### Table of maximum atomic spin moment and maximum gap near the Fermi level for point defects in crystals that contain scandium

Each row of the table is one of 8 point defects in crystals that contain scandium, with its maximum atomic spin moment and maximum gap near the Fermi level as obtained from HSEsol calculations in the unnamed plane-wave code. Before these calculations, the structures had been relaxed with a different method, r2SCAN.

```
crystal     crystal structure                            defect  max. spin moment of an atom (μB)  max. gap near the Fermi level (eV)
YScInN3                  I4mm        Si-doped, cell of 30 atoms                               0.3                               0.561
Sc2AlGaO6                  R3        Sn-doped, cell of 40 atoms                               0.2                               3.869
ScFeBi2O6                  R3                          4.17% Cl                               3.9                               1.500
Sc2GaIn2N5                 Cm  N interstitial, cell of 31 atoms                               0.2                               1.590
Y2ScInN4                   Cm                            25% Ba                               0.4                               1.176
ScInSi2O7                  C2      Si vacancy, cell of 32 atoms                               1.0                               2.321
YScSi2O7                   C2        Ga-doped, cell of 33 atoms                               0.7                               4.798
Sc3GaO6                   R-3        Pb-doped, cell of 40 atoms                               0.2                               2.449
```

The two ends of the maximum gap near the Fermi level column are Ga-doped YScSi2O7, whose value of 4.798 eV is the largest, and Si-doped YScInN3, whose value of 0.561 eV is the smallest. There is no clear connection here between the maximum gap near the Fermi level and the maximum atomic spin moment. The 5 crystals that contain oxygen have a mean maximum gap near the Fermi level of 2.987 eV, against 1.109 eV for the rest.